# Summary of densities of states near the Fermi level for crystals of space group Cmcm

The table lists the densities of states near the Fermi level of 19 crystals of space group Cmcm, calculated with PBE in FLEUR MaX-R8.1. The crystal structures had been relaxed beforehand with PBEsol. Mean atomic masses are given for reference and were obtained from the formulae, not from the calculations.

| crystal | mean atomic mass (u) | DOS within 0.2 eV of the Fermi level (states/eV per atom) |
|---|---|---|
| ZrCu | 77 | 0.921 |
| FeB | 33 | 0.783 |
| Fe2CoPt | 91 | 0.772 |
| SrBi | 148 | 0.745 |
| LaAu | 168 | 0.731 |
| ZrAl | 59 | 0.696 |
| Fe2CoPd | 69 | 0.696 |
| ZrNi | 75 | 0.680 |
| Ni2AuSn | 108 | 0.529 |
| HfPt | 187 | 0.453 |
| WC | 98 | 0.424 |
| Al2Ni | 38 | 0.423 |
| CoB | 35 | 0.350 |
| Al2Cu | 39 | 0.343 |
| NiB | 35 | 0.284 |
| ZrSi | 60 | 0.274 |
| Cu2AuSn | 111 | 0.273 |
| NbB | 52 | 0.236 |
| Zn2PdPt | 108 | 0.190 |

The density of states near the Fermi level is highest for ZrCu, with 0.921 states/eV per atom, and lowest for Zn2PdPt, with 0.190 states/eV per atom. A clear connection between the density of states near the Fermi level and the mean atomic mass is not apparent in these data. If the table is divided, the 3 crystals that contain iron give a mean density of states near the Fermi level of 0.750 states/eV per atom, and the others give 0.472 states/eV per atom.